### Films with (11-20) faces: calculated ionisation energy, minimum direct gap and electron affinity

We calculated the ionisation energy, minimum direct gap and electron affinity of 7 films with (11-20) faces with PBE+D3 in SIESTA. The results are collected in the table below. The structures used here are not relaxed with the same method. They were relaxed earlier with PBE.

\begin{tabular}{lrrrrr}
\hline
crystal & crystal structure & film & ionisation energy (eV) & minimum direct gap (eV) & electron affinity (eV) \\
\hline
Al2AsP(11-20) & P3m1 & 7.9 Å & 5.563 & 1.85 & 3.7 \\
Zn2TeS(11-20) & R3m & 8.2 Å & 5.419 & 2.13 & 3.3 \\
ZnHgTeS(11-20) & R3m & 8.6 Å & 5.380 & 1.37 & 4.0 \\
GaInAsP(11-20) & P3m1 & 6.2 Å & 5.266 & 1.47 & 4.2 \\
AlInAs2(11-20) & R3m & 6.3 Å & 5.104 & 0.61 & 4.6 \\
InBSbP(11-20) & P3m1 & 3.9 Å & 4.994 & 1.03 & 4.0 \\
AlGa3Sb2As2(11-20) & P3m1 & 8.4 Å & 4.856 & 1.35 & 3.7 \\
\hline
\end{tabular}

The table shows a tendency for the minimum direct gap to increase with the ionisation energy. Some crystals do not fit this tendency. The tendency does not hold for AlInAs2(11-20) and AlGa3Sb2As2(11-20). For AlInAs2(11-20), the ionisation energy is 5.104 eV and the minimum direct gap is 0.61 eV. For AlGa3Sb2As2(11-20), they are 4.856 eV and 1.35 eV. So AlInAs2(11-20) has the higher ionisation energy but the smaller minimum direct gap. The ionisation energy is highest for Al2AsP(11-20), at 5.563 eV, and lowest for AlGa3Sb2As2(11-20), at 4.856 eV.